Crystals of space group R3m: density of states near the Fermi level and formation energy

For 10 crystals of space group R3m, the density of states near the Fermi level and formation energy were calculated with PBE+D3(BJ) using VASP, and the results are collected in the table below. No calculation was needed for the mean atomic mass, which is obtained from the formula.

| crystal | DOS within 0.2 eV of the Fermi level (states/eV per atom) | mean atomic mass (u) | formation energy (eV/atom) |
|---|---|---|---|
| NbSbCl | 0.5 | 83.4 | -0.53 |
| NbSbF | 0.4 | 77.9 | -0.99 |
| GaInSbN | 0.2 | 80.1 | 0.12 |
| InCuNF | 0.2 | 52.8 | -0.30 |
| GaSbTe2Se | 0.2 | 105.1 | -0.21 |
| TiGePTe2 | 0.4 | 81.3 | -0.36 |
| NbSbBr | 0.6 | 98.2 | -0.37 |
| NbSbI | 1.0 | 113.9 | -0.13 |
| CdSnN2 | 0.2 | 64.8 | 0.30 |
| LaCeTeI2 | 1.5 | 132.1 | -1.58 |

On the whole, the mean atomic mass is higher where the density of states near the Fermi level is higher. Compare NbSbF with GaSbTe2Se: NbSbF has the higher density of states near the Fermi level (0.4 states/eV per atom against 0.2 states/eV per atom) but the lower mean atomic mass (77.9 u against 105.1 u). The series NbSbF 0.4 states/eV per atom, NbSbCl 0.5 states/eV per atom, NbSbBr 0.6 states/eV per atom, NbSbI 1.0 states/eV per atom differs in one element only, taken successively down its group. Along it, the density of states near the Fermi level rises each time.